**Formation energy and density of states near the Fermi level computed for crystals of space group I4mm**

This file covers 9 crystals of space group I4mm. Their formation energy and density of states near the Fermi level are results of calculations with PBEsol in SIESTA, not measured values. Unlike the other columns, the mean atomic mass is obtained from the formula alone.

| crystal | formation energy (eV/atom) | DOS within 0.2 eV of the Fermi level (states/eV per atom) | mean atomic mass (u) |
|---|---|---|---|
| SrAuGe3 | −0.47 | 0.265 | 100 |
| FeCoPt | −0.06 | 1.055 | 103 |
| BaSrRuO4 | −2.31 | 0.522 | 56 |
| SrAgGe3 | −0.36 | 0.274 | 83 |
| ZrHf2CN2 | −1.84 | 0.236 | 81 |
| SrCuGe3 | −0.40 | 0.238 | 74 |
| ZrHf3CN3 | −1.95 | 0.261 | 85 |
| HfTiCrN3 | −1.70 | 0.364 | 53 |
| ScInNiO4 | −1.78 | 0.260 | 40 |

Within the table, the density of states near the Fermi level is highest for FeCoPt, at 1.055 states/eV per atom, and lowest for ZrHf2CN2, at 0.236 states/eV per atom. The density of states near the Fermi level does not follow the mean atomic mass in any evident way within this set. Along the series SrCuGe3 0.238 states/eV per atom, SrAgGe3 0.274 states/eV per atom, SrAuGe3 0.265 states/eV per atom, in which one element is replaced by the next one down its group, the density of states near the Fermi level does not change monotonically.